Density and volume per atom of crystals that contain lanthanum

For 8 crystals that contain lanthanum the table gives density and volume per atom. The numbers were calculated with PBE, run in VASP. PBE usually gives volumes slightly larger than measured, so densities come out slightly too low.

```
crystal,structure,density (g/cm³),volume per atom (Å³)
LaBe2,P-6m2,3.4,25.45
LaB6,R-3m,3.7,13.06
La2SiF2,P4mm,3.7,30.84
La2AgS4,F-43m,3.8,31.87
LaH,zinc blende,5.4,21.67
LaH,I4/mmm,6.4,18.29
La5PdBr2,P6/mmm,6.9,28.83
LaRhGe3,I4mm,7.5,20.23
```

Sorting by volume per atom does not put the density in any recognisable order. Density is the mean atomic mass divided by the volume per atom. With the mass in u and the volume in Å³, multiplying by 1.6605 gives g/cm³. Looking at volume per atom, the range runs from 13.06 Å³ for LaB6 up to 31.87 Å³ for La2AgS4.